Films that contain iron: mean nearest-neighbour distance and surface energy

The following table gives mean nearest-neighbour distance and surface energy for 14 films that contain iron, as calculated by LAMMPS 22 Jul 2025 at the EAM level.

| crystal | crystal structure | film | mean nearest-neighbour distance (Å) | surface energy (J/m²) |
|---|---|---|---|---|
| FeCoPt2(110) | Pmmm | 6.5 Å | 2.550 | 2.45 |
| Fe3CoNiPt(010) | Amm2 | 3.7 Å | 2.500 | 2.21 |
| Fe3Ni2Pt(100) | C2/m | 11.5 Å | 2.492 | 2.14 |
| FeCo4Ni4(001) | I4/mmm | 5.2 Å | 2.483 | 1.94 |
| FeNi4Pd2(100) | C2/m | 4.2 Å | 2.497 | 1.85 |
| FeCoPd(110) | I4mm | 9.7 Å | 2.498 | 1.80 |
| FeCo(010) | Cmmm | 8.0 Å | 2.432 | 1.78 |
| FeNi2Pd(100) | I4/mmm | 3.6 Å | 2.515 | 1.74 |
| Fe2CoPd(110) | P4/mmm | 5.8 Å | 2.472 | 1.74 |
| Fe3Co2Ni(010) | Cmmm | 5.8 Å | 2.431 | 1.73 |
| Fe2Ni9Pt(0001) | P-3m1 | 18.6 Å | 2.477 | 1.71 |
| Fe4Ni(010) | Fmmm | 7.8 Å | 2.441 | 1.61 |
| Fe3Co(100) | Pmma | 5.9 Å | 2.445 | 1.60 |
| Fe5Ni(100) | Cmmm | 6.0 Å | 2.452 | 1.50 |

Surface energy: maximum 2.45 J/m² for FeCoPt2(110), minimum 1.50 J/m² for Fe5Ni(100). The data show a general tendency for mean nearest-neighbour distance to increase as surface energy increases. FeCo4Ni4(001) and FeNi2Pd(100) do not follow this tendency. The surface energy of FeCo4Ni4(001) is higher (1.94 J/m² vs. 1.74 J/m²), yet its mean nearest-neighbour distance is smaller than that of FeNi2Pd(100) (2.483 Å vs. 2.515 Å). The 4 crystals that contain platinum have a mean surface energy of 2.13 J/m². For the others, the mean is 1.73 J/m².